**Change in volume per atom, substitution energy and distance to the site's neighbours of point defects in crystals that contain cobalt**

Listed here are 13 point defects in crystals that contain cobalt with their change in volume per atom, substitution energy and distance to the site's neighbours. The values come from calculations with PET-OMat-S, run in UPET.

| crystal | crystal structure | defect | change in volume (%) | substitution energy (eV) | mean distance to neighbours (Å) |
|---|---|---|---|---|---|
| TaNbCo4 | F-43m | Al-doped, cell of 24 atoms | 1.4 | -0.764 | 2.400 |
| GdCo5 | P6/mmm | Lu-doped, cell of 36 atoms | -0.6 | -0.347 | 3.018 |
| CoRh | Amm2 | Mn-doped, −1.2% biaxial strain in the (10-10) plane, cell of 32 atoms | -0.2 | -0.295 | 2.592 |
| Co3S4 | Fd-3m | Zn-doped, cell of 28 atoms | 3.0 | -0.179 | 2.308 |
| CoCu | NiAs type | Fe-doped, cell of 36 atoms | 0.0 | -0.140 | 2.512 |
| HfCo2 | cubic Laves | Ni-doped, cell of 24 atoms | 0.1 | -0.112 | 2.439 |
| Co | hcp | As-doped, cell of 36 atoms | 0.8 | 0.006 | 2.528 |
| TiCo3 | Cu3Au type | Nb-doped, cell of 32 atoms | 0.8 | 0.489 | 2.557 |
| VFeCoGe | F-43m | Cr-doped, cell of 32 atoms | -0.4 | 0.644 | 2.507 |
| TiCoNiSi6 | P3m1 | Ru-doped, cell of 36 atoms | 1.7 | 0.692 | 2.417 |
| TiCrCo4 | F-43m | W-doped, cell of 24 atoms | -1.6 | 1.014 | 2.753 |
| CoNiSi4 | R-3m | Mn-doped, cell of 24 atoms | 0.9 | 1.101 | 2.320 |
| Al4CoNiRu2 | R-3m | Mo-doped, cell of 32 atoms | 1.1 | 2.090 | 2.590 |

The change in volume per atom and the distance to the site's neighbours mostly move in opposite directions in this table. Mo-doped Al4CoNiRu2 runs against this tendency: its change in volume per atom of 1.1 % is larger than that of Ni-doped HfCo2 (0.1 %), yet its distance to the site's neighbours, 2.590 Å, is larger than the 2.439 Å of Ni-doped HfCo2.